Volume per atom and density for a set of crystals that contain iron

The table below lists the volume per atom and density of 12 crystals that contain iron, calculated with LDA in VASP. No calculation is needed for the mean atomic mass, which is fixed by the formula of each crystal.

```
crystal          structure  volume per atom (Å³)  mean atomic mass (u)  density (g/cm³)
AlFe3B               Pm-3m                 10.31                  41.1             6.61
BaFeO3    cubic perovskite                 11.48                  48.2             6.98
FeI2             CdI2 type                 27.71                 103.2             6.18
AlFe3           Cu3Au type                 11.03                  48.6             7.32
FeGe                 P2_13                 11.72                  64.2             9.10
Fe3Ge                Fm-3m                 10.81                  60.0             9.22
FeS2                  Pa-3                 12.32                  40.0             5.39
Fe3Ge           Cu3Au type                 11.08                  60.0             9.00
FeS2                  Pnnm                 12.71                  40.0             5.22
BaAl9Fe2            P6/mmm                 17.32                  41.0             3.93
FeCo             CsCl type                 10.52                  57.4             9.06
LiFeP               P4/nmm                 12.50                  31.3             4.15
```

The largest volume per atom in the table is found for FeI2 (27.71 Å³), and the smallest volume per atom for AlFe3B (10.31 Å³). Where a crystal has a higher density than another, its volume per atom is in most cases smaller. An exception is found for FeGe and AlFe3B: FeGe has the higher density of the two (9.10 g/cm³ against 6.61 g/cm³), yet its volume per atom is larger (11.72 Å³ against 10.31 Å³). That FeGe is denser than AlFe3B despite its larger volume per atom comes down to atomic mass. The atoms of FeGe average 64.2 u, those of AlFe3B only 41.1 u, and since density is mean atomic mass over volume per atom, this difference decides the result. LDA usually gives volumes slightly smaller than measured, and so densities slightly too high.